For 9 crystals of space group P3m1 that contain nitrogen, the table gives the lattice parameter a and density. The values come from calculations with CHGNet 0.3.0+D3(BJ), carried out in the chgnet package. The mean atomic mass is not a result of the calculations. It follows directly from the formula.

| crystal | a (Å) | mean atomic mass (u) | density (g/cm³) |
|---|---|---|---|
| Y2GaN3 | 3.558 | 48 | 4.98 |
| GaIn2N3 | 3.405 | 57 | 6.64 |
| Sc2GaN3 | 3.328 | 34 | 4.19 |
| InAlN2 | 3.316 | 42 | 5.43 |
| YAl2N3 | 3.277 | 31 | 3.99 |
| ScAl2N3 | 3.174 | 23 | 3.35 |
| AlGa2N3 | 3.168 | 35 | 5.20 |
| Al5InN6 | 3.166 | 28 | 4.12 |
| Al2GaN3 | 3.124 | 28 | 4.25 |

The lattice parameter a ranges from 3.124 Å for Al2GaN3 to 3.558 Å for Y2GaN3. The lattice parameter a and the mean atomic mass mostly rise together in this table. One exception is YAl2N3. Its lattice parameter a of 3.277 Å exceeds the 3.168 Å of AlGa2N3, but its mean atomic mass (31 u) is lower than that of AlGa2N3 (35 u). Averaged over the 6 crystals that contain aluminium, the lattice parameter a is 3.204 Å. For the remaining crystals the mean is 3.430 Å.